We report here the work function and density of states near the Fermi level of 8 films with (001) faces that contain oxygen, as calculated at the PBE level in VASP. The crystal structures used in these calculations had previously been relaxed with PBEsol.

```
crystal        crystal structure                     film  work function (eV)  DOS within 0.2 eV of the Fermi level (states/eV per atom)
MgFe2O3(001)              I4/mmm                   19.3 Å               3.303                                                      0.479
VO2(001)                P4_2/mnm                    4.2 Å               4.783                                                      0.340
Ir2GeO6(001)                   –  10 Å, Ge at the surface               5.923                                                      0.438
RuO2(001)                 rutile                   20.1 Å               4.351                                                      0.516
Ir2SnO6(001)                   –  10 Å, Sn at the surface               4.669                                                      0.499
Cd3Fe2O5(001)                  –  12 Å, Fe at the surface               4.034                                                      0.824
IrO2(001)                 rutile                    9.5 Å               4.953                                                      0.661
Cd3Cu2O5(001)                  –  12 Å, Cu at the surface               5.917                                                      0.704
```

At 0.824 states/eV per atom, the density of states near the Fermi level of Cd3Fe2O5(001) is the highest in the set. The lowest value, 0.340 states/eV per atom, belongs to VO2(001). The work function gives no useful indication of the density of states near the Fermi level for the crystals listed here. The work function of Ir2GeO6(001) (5.923 eV) is close to that of Cd3Cu2O5(001) (5.917 eV), whereas their densities of states near the Fermi level differ appreciably (0.438 states/eV per atom and 0.704 states/eV per atom).